# Calculation of work function and density of states near the Fermi level for films that contain silicon

Below, 7 films that contain silicon are listed together with their work function and density of states near the Fermi level, which were obtained from vdW-DF calculations in SIESTA. Before the values were calculated, the structures were relaxed with PBEsol.

| crystal | crystal structure | film | work function (eV) | DOS within 0.2 eV of the Fermi level (states/eV per atom) |
|---|---|---|---|---|
| NbWSi(001) | – | 10 Å, Si at the surface | 4.60 | 0.599 |
| AlNi2Si(110) | – | 8 Å, Si at the surface | 4.81 | 0.449 |
| HfNiSi2(100) | Pmn2_1 | 5.7 Å | 4.11 | 0.604 |
| CoNi2Si6(10-10) | P-3m1 | 6.6 Å | 4.73 | 0.524 |
| TiTaSi2Ge2(100) | C2 | 8.5 Å | 4.15 | 0.611 |
| PdSi(001) | Pmmn | 15.0 Å | 4.06 | 0.178 |
| CoSi(110) | CsCl type | 11.7 Å | 4.74 | 0.618 |

No consistent trend of the density of states near the Fermi level with the work function could be identified in the table. The density of states near the Fermi level ranges from 0.178 states/eV per atom for PdSi(001) to 0.618 states/eV per atom for CoSi(110).